**Results for crystals of three elements: band gap and formation energy**

The table lists the band gap and formation energy of 10 crystals of three elements, all calculated with LAK in VASP.

| crystal | structure | band gap (eV) | formation energy (eV/atom) |
|---|---|---|---|
| ZrSiO4 | F-43m | 4.93 | -3.27 |
| TiGeO4 | Cmmm | 1.80 | -2.63 |
| Sr3SeO2 | P-3m1 | 2.27 | -2.63 |
| SiGeO4 | I-4 | 5.32 | -2.40 |
| YSc2N3 | I4/mmm | 0.63 | -1.97 |
| Zr2HfN3 | P-3m1 | 0.00 | -1.83 |
| K3AuO | Pm-3m | 0.68 | -1.01 |
| BaMgGa | P4/nmm | 0.00 | -0.33 |
| MoSiC2 | P-4m2 | 0.00 | 0.42 |
| Ge2Pb3C | P3m1 | 0.00 | 0.76 |

Crystals with a higher formation energy mostly have a smaller band gap. An exception appears between SiGeO4 (formation energy -2.40 eV/atom, band gap 5.32 eV) and TiGeO4 (formation energy -2.63 eV/atom, band gap 1.80 eV). The formation energy is higher for SiGeO4, but its band gap is larger. Among the 5 crystals that contain oxygen, the formation energy averages -2.39 eV/atom. Outside this group the average is -0.59 eV/atom.